The table lists the elastic constant C11, formation energy, mean nearest-neighbour distance and elastic constant C13 of 8 crystals of space group P-4m2, calculated with PET-OMat-S in UPET 0.3.1.

\begin{tabular}{lrrrr}
\hline
crystal & C11 (GPa) & formation energy (eV/atom) & mean nearest-neighbour distance (Å) & C13 (GPa) \\
\hline
Lu2FeRuSi2 & 186.0 & -0.7059 & 2.5513 & 71.77 \\
ScGa5N6 & 311.0 & -0.6773 & 1.9869 & 118.70 \\
La2FeCoSi2 & 181.2 & -0.6332 & 2.5673 & 28.42 \\
V3Ga2Ni3N2 & 325.5 & -0.4302 & 2.0742 & 126.10 \\
RbAlCuN2 & 132.0 & -0.1718 & 2.1885 & 24.74 \\
HgSnS2 & 48.4 & -0.1335 & 2.6741 & 37.78 \\
Pt2WMo5 & 412.4 & -0.1042 & 2.5701 & 169.05 \\
InBN2 & 350.8 & 0.0054 & 1.7933 & 139.84 \\
\hline
\end{tabular}

The elastic constant C13 and the elastic constant C11 mostly rise together across the table. Compare HgSnS2 with La2FeCoSi2: the elastic constant C13 is 37.78 GPa against 28.42 GPa, while the elastic constant C11 is 48.4 GPa against 181.2 GPa, so HgSnS2 has the lower elastic constant C11 despite the higher elastic constant C13.